The table below lists the density of states near the Fermi level, surface energy, mean nearest-neighbour distance and work function of 13 films that contain calcium, all calculated with PBEsol in VASP 6.6.1.

```
crystal          crystal structure    film  DOS within 0.2 eV of the Fermi level (states/eV per atom)  surface energy (J/m²)  mean nearest-neighbour distance (Å)  work function (eV)
CaMn2Sb2(11-20)              P-3m1   8.3 Å                                                      0.916                  0.725                                2.689                3.94
Ca3Au(010)                    Pnma   9.7 Å                                                      0.909                  0.550                                2.985                2.69
Ca2ZnAg(010)                  Amm2   4.0 Å                                                      0.685                  0.725                                2.819                2.86
CaCoNiAs2(100)               I-4m2   8.0 Å                                                      0.658                  1.129                                2.394                4.29
CaCdPb(10-10)                P-62m   6.7 Å                                                      0.657                  0.849                                3.054                3.37
Ca2AgGe(010)                  Amm2   7.7 Å                                                      0.605                  0.801                                2.812                3.02
CaMn2P2(11-20)               P-3m1   3.7 Å                                                      0.582                  1.357                                2.344                3.79
CaCo2P2(100)                I4/mmm   7.6 Å                                                      0.529                  1.536                                2.264                4.16
SrCaN(110)                    P2/m   6.3 Å                                                      0.422                  0.577                                2.349                2.37
CaSi2(11-20)                  R-3m   7.7 Å                                                      0.309                  1.001                                2.510                3.57
CaNiAgP2(100)                I-4m2   8.1 Å                                                      0.278                  0.953                                2.380                3.48
CaSi(001)                     Cmcm  13.5 Å                                                      0.257                  0.875                                2.727                3.30
CaGaN(100)                  P4/nmm   8.8 Å                                                      0.197                  1.238                                2.004                3.20
```

CaCdPb(10-10) comes out with the largest mean nearest-neighbour distance in the table, 3.054 Å, whilst CaGaN(100) has the smallest mean nearest-neighbour distance, 2.004 Å. The data suggest that the mean nearest-neighbour distance tends to decrease as the surface energy increases, even if not every crystal follows this. CaSi(001) goes against this. Its surface energy is higher than that of SrCaN(110) (0.875 J/m² against 0.577 J/m²), yet its mean nearest-neighbour distance is larger (2.727 Å against 2.349 Å).